Calculations with r2SCAN, run in GPAW 26.7.0, supply the band gaps of the 15 crystals that contain oxygen in the table. The formula alone determines the mean atomic mass, so this column is not a calculated result.

```
crystal           structure  mean atomic mass (u)  band gap (eV)
TiO2                 P2_1/c                    27            2.7
AuO2                  Fd-3m                    76            0.0
Hf2TiVO8               Imm2                    49            0.3
SrZrO3                 Imma                    45            1.8
Cu3AgO2                Cmce                    55            0.7
Y4AsClO4               P2/m                    53            1.2
Au2O3                  Fdd2                    88            1.3
In2O3                  Ia-3                    56            1.6
ZrHf2NbO8             P-4m2                    56            0.0
SrCaHf2O6              P4mm                    58            4.3
LaAgO3     cubic perovskite                    59            0.0
Zr2HfTiO8              C222                    45            3.4
Ti3NbO8                C2/m                    30            0.0
Mg2ZnCdO4            P4/mmm                    36            0.8
BaMnO3             P6_3/mmc                    48            1.2
```

Across the table, the mean atomic mass and the band gap appear unrelated.